Films with (11-20) faces: ionisation energy, surface energy and mean nearest-neighbour distance

We calculate the ionisation energy, surface energy and mean nearest-neighbour distance of 15 films with (11-20) faces with r2SCAN in the unnamed code and collect the values in the table below.

| crystal | crystal structure | film | ionisation energy (eV) | surface energy (J/m²) | mean nearest-neighbour distance (Å) |
|---|---|---|---|---|---|
| AlGaIn3Sb5(11-20) | R3m | 4.5 Å | 5.10 | 0.394 | 2.70 |
| ZnTe(11-20) | P6_422 | 7.1 Å | 4.94 | 0.357 | 2.60 |
| GaIn2As3(11-20) | P3m1 | 6.4 Å | 5.19 | 0.610 | 2.54 |
| Zn2Cd3Te3S2(11-20) | R3m | 4.3 Å | 5.86 | 0.188 | 2.50 |
| GaIn4P5(11-20) | R3m | 8.2 Å | 5.49 | 0.694 | 2.47 |
| Mg2Hg2SeS3(11-20) | R3m | 8.4 Å | 6.26 | 0.400 | 2.44 |
| Zn2Cd3Se2S3(11-20) | R3m | 4.0 Å | 6.18 | 0.332 | 2.37 |
| CdGeAsP(11-20) | R3m | 4.1 Å | 5.63 | 0.238 | 2.36 |
| AlP(11-20) | wurtzite | 13.5 Å | 5.97 | 0.948 | 2.34 |
| Nb3VC2(11-20) | P3m1 | 9.3 Å | 3.31 | 3.114 | 2.08 |
| ScInO3(11-20) | R3c | 5.4 Å | 6.73 | 1.517 | 2.03 |
| LuGaO3(11-20) | R3c | 8.1 Å | 6.65 | 1.363 | 1.94 |
| ZnGeO3(11-20) | R-3 | 5.0 Å | 7.32 | 1.250 | 1.85 |
| MnNiF6(11-20) | R-3 | 4.9 Å | 8.36 | 1.092 | 1.79 |
| Al3GaO6(11-20) | R-3 | 7.3 Å | 8.05 | 1.688 | 1.77 |

Crystals with a higher surface energy mostly have a smaller mean nearest-neighbour distance. Compare GaIn2As3(11-20) with CdGeAsP(11-20): GaIn2As3(11-20) has the higher surface energy (0.610 J/m² versus 0.238 J/m²) but the larger mean nearest-neighbour distance (2.54 Å versus 2.36 Å). The 3 crystals that contain cadmium have a mean surface energy of 0.253 J/m², the others one of 1.119 J/m².